Results for crystals that contain phosphorus: mean nearest-neighbour distance, density and maximum atomic spin moment

The table lists 10 crystals that contain phosphorus with their mean nearest-neighbour distance, density and maximum atomic spin moment. All values were calculated with PBEsol in VASP.

```
crystal,mean nearest-neighbour distance (Å),density (g/cm³),max. spin moment of an atom (μB)
CeP (rock salt),2.86,6.1,0.323
La2CoP2Se (P-6m2),2.54,4.5,2.145
CsMn2P2 (I4/mmm),2.51,5.0,1.792
Li4Mn4As3P (P4mm),2.48,4.6,2.854
BaSrFe4P3Br3 (Amm2),2.45,5.1,2.327
MnNiP2 (P-3m1),2.29,6.0,1.751
LiFePO4 (I-4),1.68,3.1,3.473
LiMnPO4 (R-3),1.66,3.2,4.466
CrPO4 (Cmcm),1.61,4.0,2.795
CoP2O6 (C2/c),1.58,3.6,2.630
```

The maximum atomic spin moment is largest for LiMnPO4 (4.466 μB) and smallest for CeP (0.323 μB). The density and the maximum atomic spin moment tend to move in opposite directions. A higher density usually comes with a smaller maximum atomic spin moment. Li4Mn4As3P and CoP2O6 go against this. Li4Mn4As3P has a higher density (4.6 g/cm³ against 3.6 g/cm³), yet its maximum atomic spin moment is larger (2.854 μB against 2.630 μB).